# Effective electron masses for crystals that contain indium

The table lists the effective electron masses of 7 crystals that contain indium, calculated with PBE+rVV10L in VASP 6.6.1. Structures: relaxed with PBE+D3(BJ) before these calculations. The mean atomic mass is not a calculated result. It follows from the formula.

```
crystal        structure  mean atomic mass (u)  electron mass (mₑ)
In4Se3S             P3m1                    91                0.09
AlGaIn2Se2S2          Pm                    69                0.15
GaIn3Se3S           P3m1                    85                0.08
AlGa3In4Se4S4         Pm                    71                0.13
Ga3InSe4            P3m1                    80                0.08
Al3GaIn4Se4S4         Pm                    66                0.17
GaInS2             P-6m2                    62                0.16
```

- Effective electron mass and mean atomic mass mostly run opposite: a larger effective electron mass usually means a lower mean atomic mass.
- Counterexample: In4Se3S and Ga3InSe4. Effective electron mass: 0.09 mₑ and 0.08 mₑ. Mean atomic mass: 91 u and 80 u. So In4Se3S has the larger effective electron mass and yet the higher mean atomic mass.
- For the 3 crystals that contain aluminium, the effective electron mass averages 0.15 mₑ. For the remaining crystals it averages 0.10 mₑ.

The calculations say nothing about whether every one of these crystals can be made. Some have only been described on paper.